Outward shift of the neighbours, defect formation energy and maximum shift of a host atom computed for point defects in crystals that contain ruthenium

Calculated quantities: outward shift of the neighbours, defect formation energy and maximum shift of a host atom. Set: 10 point defects in crystals that contain ruthenium. Method: PET-MAD-S 1.6. Program: UPET 0.3.1.

```
crystal   crystal structure                                                             defect  mean outward shift of neighbours (Å)  defect formation energy (eV)  max. shift of a host atom (Å)
RuB2                   Pmmn                                 B-on-Ru antisite, cell of 24 atoms                                -0.044                         5.308                          0.078
Al6Cu2Ru              P-3m1                                       Cu vacancy, cell of 35 atoms                                -0.035                         1.262                          0.609
BaRu2As2             I4/mmm                                       Ru vacancy, cell of 24 atoms                                -0.068                         1.048                          0.096
Ru4Si3Ge                 R3  Ge-on-Ru antisite (next to 1 Ge, 6 Ru and 6 Si), cell of 32 atoms                                 0.044                         1.645                          0.256
RuO2                 rutile                                        O vacancy, cell of 23 atoms                                -0.068                         2.106                          0.072
NbAlRu2             Heusler                                Nb-on-Ru antisite, cell of 32 atoms                                 0.031                         2.359                          0.033
Al12CoRu               Amm2               Al vacancy (next to 9 Al and 2 Ru), cell of 27 atoms                                -0.042                         1.305                          0.154
Nb3Ru                P4/mmm                                       Ru vacancy, cell of 31 atoms                                -0.041                         3.093                          0.045
Al4CuRu              P4/mmm                                Ru-on-Al antisite, cell of 24 atoms                                -0.149                         1.047                          0.520
Ga3Ru              P4_2/mnm                         Ga vacancy (3-fold site), cell of 31 atoms                                 0.076                         1.732                          0.229
```

In general, where the maximum shift of a host atom is larger, the defect formation energy is lower. Compare the Ge-on-Ru antisite in Ru4Si3Ge (maximum shift of a host atom 0.256 Å, defect formation energy 1.645 eV) with the Ru vacancy in BaRu2As2 (maximum shift of a host atom 0.096 Å, defect formation energy 1.048 eV). Here the crystal with the larger maximum shift of a host atom has the higher defect formation energy.

Maximum shift of a host atom ranges from 0.033 Å for the Nb-on-Ru antisite in NbAlRu2 to 0.609 Å for the Cu vacancy in Al6Cu2Ru. Mean maximum shift of a host atom: 0.329 Å for the 4 crystals that contain aluminium, 0.129 Å for the remaining crystals. Defect energies are for neutral defects and for atoms exchanged with the pure elements.